### Point defects in crystals that contain cobalt: density of states near the Fermi level, change in volume per atom and distance to the site's neighbours from calculation

We calculated the density of states near the Fermi level, change in volume per atom and distance to the site's neighbours of 13 point defects in crystals that contain cobalt using r2SCAN as implemented in the unnamed plane-wave code. The table below collects the values.

| crystal | crystal structure | defect | DOS within 0.4 eV of the Fermi level (states/eV per atom) | change in volume (%) | mean distance to neighbours (Å) |
|---|---|---|---|---|---|
| CoSi2 | fluorite | Sb-doped, cell of 24 atoms | 0.206 | 7.25 | 2.6531 |
| Co | fcc | Sc-doped, cell of 27 atoms | 0.741 | 2.74 | 2.5768 |
| AlCo2Si2 | P-3m1 | Pt-doped, cell of 30 atoms | 0.274 | 2.29 | 2.5637 |
| CoNi3Si8 | Cmmm | 12.5% Ge | 0.182 | 2.22 | 2.5591 |
| Co2NiPdGe4 | Pm | 25% Cu | 0.337 | 1.22 | 2.4520 |
| CoNiB | Ima2 | 12.5% Mn | 0.670 | 1.17 | 2.4756 |
| Co3Rh | Cu3Au type | Au-doped, cell of 32 atoms | 0.773 | 0.91 | 2.6084 |
| Hf4Co7Ge6 | Im-3m | 7.14% Ni | 0.512 | 0.44 | 2.5001 |
| TaCo3 | Cu3Au type | Sc-doped, cell of 32 atoms | 0.891 | 0.35 | 2.5763 |
| Al6Co3NiRu2 | Pmmm | Ge-doped, cell of 24 atoms | 0.368 | 0.11 | 2.6617 |
| FeCo2Si | Heusler | Ni-doped, cell of 32 atoms | 0.343 | -0.13 | 2.4183 |
| Mn2CoNi9 | P4/mmm | Fe-doped, cell of 48 atoms | 0.712 | -0.16 | 2.4869 |
| TiCo3Ir3Mo | Pm | 16.7% Ru | 0.760 | -0.33 | 2.6284 |

The largest distance to the site's neighbours belonged to Ge-doped Al6Co3NiRu2 (2.6617 Å), the smallest to Ni-doped FeCo2Si (2.4183 Å). Across these crystals, the density of states near the Fermi level and the distance to the site's neighbours appeared to vary independently.